# Outward shift of the neighbours and density of states near the Fermi level for a set of point defects in crystals that contain molybdenum

Calculated values of the outward shift of the neighbours and density of states near the Fermi level follow for 9 point defects in crystals that contain molybdenum. The method is PBEsol, and the program is the unnamed code.

```json
[
  {"crystal": "HfMoCN", "crystal structure": "P3m1", "defect": "N-on-C antisite, cell of 36 atoms", "mean outward shift of neighbours (Å)": 0.001, "DOS within 0.4 eV of the Fermi level (states/eV per atom)": 0.361},
  {"crystal": "CrW2MoN4", "crystal structure": "Cm", "defect": "W vacancy (site 2 of 2), cell of 23 atoms", "mean outward shift of neighbours (Å)": 0.072, "DOS within 0.4 eV of the Fermi level (states/eV per atom)": 0.444},
  {"crystal": "WMoB", "crystal structure": "P3m1", "defect": "B vacancy, cell of 26 atoms", "mean outward shift of neighbours (Å)": -0.033, "DOS within 0.4 eV of the Fermi level (states/eV per atom)": 0.502},
  {"crystal": "W4Mo3", "crystal structure": "I4/mmm", "defect": "W vacancy (next to 4 Mo and 4 W), cell of 34 atoms", "mean outward shift of neighbours (Å)": -0.023, "DOS within 0.4 eV of the Fermi level (states/eV per atom)": 0.555},
  {"crystal": "NiMoP", "crystal structure": "P-62m", "defect": "P vacancy (3-fold site), cell of 26 atoms", "mean outward shift of neighbours (Å)": 0.003, "DOS within 0.4 eV of the Fermi level (states/eV per atom)": 0.643},
  {"crystal": "TaV4Mo", "crystal structure": "F-43m", "defect": "Mo-on-Ta antisite, cell of 24 atoms", "mean outward shift of neighbours (Å)": -0.008, "DOS within 0.4 eV of the Fermi level (states/eV per atom)": 0.671},
  {"crystal": "AgMo3", "crystal structure": "P2/m", "defect": "Mo-on-Ag antisite, cell of 24 atoms", "mean outward shift of neighbours (Å)": -0.029, "DOS within 0.4 eV of the Fermi level (states/eV per atom)": 0.727},
  {"crystal": "OsMo3", "crystal structure": "Pm-3n", "defect": "Mo vacancy, cell of 31 atoms", "mean outward shift of neighbours (Å)": -0.050, "DOS within 0.4 eV of the Fermi level (states/eV per atom)": 0.924},
  {"crystal": "V5Mo", "crystal structure": "P-3m1", "defect": "Mo vacancy, cell of 35 atoms", "mean outward shift of neighbours (Å)": -0.120, "DOS within 0.4 eV of the Fermi level (states/eV per atom)": 1.427}
]
```

- Highest value of outward shift of the neighbours: the W vacancy in CrW2MoN4, 0.072 Å. Lowest value: the Mo vacancy in V5Mo, -0.120 Å.
- A higher density of states near the Fermi level generally goes with a smaller outward shift of the neighbours.
- The Mo-on-Ta antisite in TaV4Mo and the B vacancy in WMoB run against this tendency. The Mo-on-Ta antisite in TaV4Mo has the higher density of states near the Fermi level, 0.671 states/eV per atom against 0.502 states/eV per atom, but its outward shift of the neighbours, -0.008 Å, is larger than the -0.033 Å of the B vacancy in WMoB.